For 13 crystals of four elements, the minimum direct gap, density and effective electron mass were calculated with r2SCAN+D3(BJ) using VASP 6.6.1, and the results are collected below.

```
crystal	minimum direct gap (eV)	density (g/cm³)	electron mass (mₑ)
LiLa4AuO8 (Cmmm)	2.1	7.24	1.323
Al2GaB3N6 (P-6m2)	2.1	2.67	0.845
TiSnSe2S2 (P3m1)	0.5	4.74	0.692
Li2MgZnF6 (P4/mmm)	6.3	3.05	0.622
Na2CdCl2F2 (P4/mmm)	4.6	2.70	0.496
AlGePS (P3m1)	2.2	3.10	0.488
AlBPN (P-6m2)	1.0	2.21	0.236
GaIn3Se2S2 (Pm)	1.1	4.95	0.168
Bi2Sb2Te5Se (Pm)	0.5	6.94	0.155
Ga4In4Se7S (Pm)	0.9	5.16	0.149
Ga2In6Te3Se5 (Pm)	0.6	5.42	0.121
GaIn7Te4Se4 (Pm)	0.5	5.49	0.114
BiSbTe2Se (R3m)	0.3	6.94	0.102
```

In general, where the effective electron mass is larger, the minimum direct gap is larger too, with some exceptions. It does not hold for TiSnSe2S2 and GaIn3Se2S2. Here the crystal with the larger effective electron mass, TiSnSe2S2 (0.692 mₑ against 0.168 mₑ), is also the one whose minimum direct gap is smaller (0.5 eV against 1.1 eV). Likewise, LiLa4AuO8 does not follow the pattern relative to Li2MgZnF6. Its effective electron mass is larger (1.323 mₑ, compared with 0.622 mₑ for Li2MgZnF6), and yet its minimum direct gap of 2.1 eV is smaller than the value of 6.3 eV for Li2MgZnF6.